This record gives calculated mean nearest-neighbour distance and maximum atomic spin moment for 12 crystals of space group P4mm. The calculations were run in VASP with PBE.

```
crystal,mean nearest-neighbour distance (Å),max. spin moment of an atom (μB)
BaSrTiRuO6,2.137,0.5
FeBiSO2,2.145,3.8
Ga2Fe3Co3Ni2,2.467,2.8
Al2CoCu,2.474,0.7
Fe4CoNi2Pt,2.490,2.9
TiCoNiCu,2.500,0.5
FeNi9PdPt,2.521,2.9
Mn3CoNiPd,2.546,3.7
MnFeNiPt,2.560,3.6
MnNi3Pt3Ru,2.590,3.6
Ti3CoRuMo,2.650,0.5
Fe2CoNi2Pt5,2.661,3.0
```

Across these crystals, the mean nearest-neighbour distance gave no useful indication of the maximum atomic spin moment.